The table lists volume per atom and band gap for 9 crystals that contain zinc. All values were calculated with PBEsol in VASP.

```
crystal         structure  volume per atom (Å³)  band gap (eV)
Zn3Cd2Se5             R3m                  24.6            0.7
Zn2Cd2Hg2Se3S3         Pm                  24.7            0.1
MgZn3Si2Sn2O12         R3                  10.2            2.6
ZnSnTe2            P4/mmm                  27.0            0.0
Zn3Ag                Imm2                  14.6            0.0
MgZnSe2             P-4m2                  24.2            1.7
Mg3ZnSi2Ge2N8          P1                  11.1            3.1
Mg3ZnSn2O8           R-3m                  11.4            1.2
Li2ZnO2             P-3m1                   8.7            3.0
```

The volume per atom of ZnSnTe2 is 27.0 Å³, the largest here. The volume per atom of Li2ZnO2 is 8.7 Å³, the smallest here. There is a tendency here. Crystals with a larger band gap usually have a smaller volume per atom. Zn3Cd2Se5 goes against this: its band gap is larger than that of Zn3Ag (0.7 eV against 0.0 eV), yet its volume per atom is larger (24.6 Å³ against 14.6 Å³). Crystals that contain oxygen number 3. On average their volume per atom is 10.1 Å³. For the remaining crystals it is 21.0 Å³.